Maximum atomic spin moment, density of states near the Fermi level and volume per atom of crystals of space group P4/mmm

For 11 crystals of space group P4/mmm, we calculated the maximum atomic spin moment, density of states near the Fermi level and volume per atom with PBEsol, using VASP. The results are collected in the table below.

```
crystal      max. spin moment of an atom (μB)  DOS within 0.2 eV of the Fermi level (states/eV per atom)  volume per atom (Å³)
Mn3Zn5Ag2                                 2.9                                                       0.53                  13.7
SrFeSiO2                                  2.4                                                       0.55                  14.3
TaNb2VN4                                  0.8                                                       0.56                  10.1
Mn3Zn4Fe                                  2.8                                                       0.64                  12.6
BaCoCO2                                   0.8                                                       0.72                  12.4
Co6GeSnC2                                 0.3                                                       0.87                  10.5
Cr5AlSi4                                  1.8                                                       0.96                  11.9
MnFe3Co2                                  2.7                                                       0.98                  10.9
CsVO2                                     2.6                                                       1.00                  16.5
PrIn5Rh                                   2.0                                                       1.00                  22.8
Fe5Co2Ni2Pt                               2.8                                                       1.13                  11.5
```

Sorting the crystals by volume per atom does not bring any clear order into their densities of states near the Fermi level. Among these crystals, Fe5Co2Ni2Pt has the highest density of states near the Fermi level, 1.13 states/eV per atom, and Mn3Zn5Ag2 the lowest, 0.53 states/eV per atom.